Calculated Young's modulus, minimum direct gap and bulk modulus for crystals that contain oxygen

Calculations with PBEsol, performed in VASP, provide the Young's modulus, minimum direct gap and bulk modulus of the 12 crystals that contain oxygen tabulated below.

```
crystal           structure  Young's modulus (GPa)  minimum direct gap (eV)  bulk modulus (GPa)
LaScO3     cubic perovskite                  243.5                      2.7                 171
Ta2O5                I4/mmm                  147.3                      1.6                 158
Sc2SiGeO7                Cm                  156.7                      4.6                 149
ScGaO3                  R32                  219.3                      3.9                 200
CaPbO2                P-6m2                   92.7                      1.7                 102
BiAsO4               I4_1/a                  125.9                      3.0                 140
ZnO               rock salt                  185.0                      2.2                 187
GaBiO3     cubic perovskite                  249.7                      1.9                 190
Sr2ScTaO6            P4/mmm                  236.6                      1.4                 166
Rb2KNbO8              I-42m                   35.4                      3.0                  32
LiScO2                 Pnma                  118.3                      4.3                  98
LuInO3                 R-3c                  138.2                      1.3                 137
```

Of all crystals listed, Sc2SiGeO7 shows the largest minimum direct gap (4.6 eV). At the other end of the range stands LuInO3, with 1.3 eV. Comparing the columns for Young's modulus and minimum direct gap reveals no consistent trend. Separating out the 5 crystals that contain scandium gives a mean minimum direct gap of 3.4 eV for this subset and 2.1 eV for the others.